## Calculated minimum direct gaps of crystals of two elements

This table gives calculated minimum direct gaps for 19 crystals of two elements. The calculations used PBE and were run in GPAW. Unlike the other columns, the mean atomic mass is derived from the formula rather than from the calculations.

| crystal | mean atomic mass (u) | minimum direct gap (eV) |
|---|---|---|
| PbSe (zinc blende) | 143 | 1.144 |
| InI (zinc blende) | 121 | 2.271 |
| TeSe (C2) | 103 | 0.523 |
| TaN (I4_1md) | 97 | 0.844 |
| P2Te3 (Pnma) | 89 | 0.464 |
| HfO2 (Pbca) | 70 | 3.996 |
| Si3Ge7 (Cm) | 59 | 0.566 |
| CeO2 (rutile) | 57 | 2.008 |
| SnO2 (P6_322) | 50 | 2.006 |
| CdF2 (Pnma) | 50 | 2.838 |
| GaN (rock salt) | 42 | 2.328 |
| ZrO2 (Pca2_1) | 41 | 3.963 |
| YF3 (ReO3 type) | 36 | 7.625 |
| Sc2O3 (R-3c) | 28 | 4.263 |
| ScF3 (Pnma) | 25 | 5.754 |
| Al2O3 (Ia-3) | 20 | 5.227 |
| MgO (wurtzite) | 20 | 3.444 |
| SiO2 (P6_3/mmc) | 20 | 5.311 |
| BeO (zinc blende) | 13 | 7.300 |

There is a general tendency for the minimum direct gap to be smaller when the mean atomic mass is higher. The tendency does not hold for InI and Si3Ge7: InI has the higher mean atomic mass of the two, 121 u against 59 u, but its minimum direct gap, 2.271 eV, is larger than that of Si3Ge7, 0.566 eV. Averaged over the 3 crystals that contain fluorine, the minimum direct gap is 5.406 eV. The remaining crystals give a mean of 2.854 eV.